For 11 crystals of space group P6_3/mmc, I computed the Poisson's ratio and elastic constant C33 with MACE at the MACE-MPA-0 level, and the results are collected in the following table.

```
crystal,Poisson's ratio,C33 (GPa)
GdAlHg,0.2239,65.2
ScAuSn,0.3123,130.9
In2Cu2O5,0.4047,132.9
PbBiO2,0.3283,229.2
ThHfPd6,0.3332,239.8
Mn3Si,0.4046,314.4
HfTa3C2,0.3919,399.3
GaRu2,0.4247,403.9
YTaN2,0.2593,457.6
LuTaN2,0.2424,622.6
CrMoN2,0.2898,810.7
```

Across this set, the Poisson's ratio gives no reliable indication of the elastic constant C33.